The following table contains the lattice parameter a and band gap of 7 crystals of space group P6_422. These values were obtained by calculation with LAK, run in VASP 6.6.1. The mean atomic mass was determined from the chemical formula and not from the calculations.

```
crystal	mean atomic mass (u)	a (Å)	band gap (eV)
GeO2	34.88	5.413	3.94
TaRu2	127.70	4.903	0.00
SiO2	20.03	5.050	6.03
ZnTe	96.49	4.391	0.96
SnO2	50.24	6.005	2.55
TaIr2	188.46	4.913	0.00
CO2	14.67	4.259	7.09
```

No clear relation between the lattice parameter a and the mean atomic mass was apparent in this table. Of the crystals in the table, SnO2 had the largest lattice parameter a, at 6.005 Å, and CO2 the smallest, at 4.259 Å.